The table lists the calculated mean nearest-neighbour distance, formation energy and lattice parameter c of 11 crystals of the WC type, obtained at the rSCAN level with VASP.

| crystal | mean nearest-neighbour distance (Å) | formation energy (eV/atom) | c (Å) |
|---|---|---|---|
| IrMo | 2.7423 | −0.2097 | 4.46 |
| WGe | 2.5669 | 0.2371 | 3.55 |
| WSi | 2.5130 | −0.0490 | 3.48 |
| NiCu | 2.4717 | 0.0524 | 4.11 |
| InN | 2.3613 | 0.4600 | 2.92 |
| NbN | 2.2273 | −1.3962 | 2.87 |
| TaN | 2.2266 | −1.3743 | 2.89 |
| WC | 2.2007 | −0.2338 | 2.84 |
| WN | 2.1943 | −0.1954 | 2.90 |
| MoN | 2.1787 | −0.4663 | 2.84 |
| VN | 2.0547 | −1.3897 | 2.64 |

The formation energy ranged from −1.3962 eV/atom for NbN to 0.4600 eV/atom for InN. Broadly, the crystals with the larger lattice parameters c were also those with the higher formation energies. The tendency did not hold for IrMo and InN. Although IrMo had the larger lattice parameter c, 4.46 Å against 2.92 Å, its formation energy was lower (−0.2097 eV/atom against 0.4600 eV/atom).